# Fermi velocity and net spin moment per atom in a set of crystals of three elements

Listed below are 14 crystals of three elements together with their Fermi velocity and net spin moment per atom, as obtained from calculations with revPBE in SIESTA 5.4.2. The geometries were not optimized with the present method. They had been relaxed with PBE in advance.

```
crystal  structure  mean Fermi velocity (×10⁵ m/s)  net moment per atom (μB)
Fe2CoNi     P4/mmm                             2.4                      2.04
FeCoNi2      F-43m                             2.2                      1.43
FeNiPt        P3m1                             4.0                      1.28
MnRh2Sn    Heusler                             4.4                      1.20
Co2NiIr       R-3m                             2.8                      1.18
Co2NiCu       R-3m                             3.2                      1.00
AlFeNi2     P4/mmm                             3.2                      0.86
CoNiPd2         Cm                             2.5                      0.83
VPd2Pb     Heusler                             2.9                      0.63
NbMnP2       P-3m1                             3.2                      0.52
VNi2Pb     Heusler                             1.7                      0.45
VMnP2        P-3m1                             2.5                      0.43
HfVN2        P-3m1                             3.4                      0.33
NiRh2Sn    Heusler                             1.8                      0.26
```

Comparing the columns for net spin moment per atom and Fermi velocity reveals no consistent trend.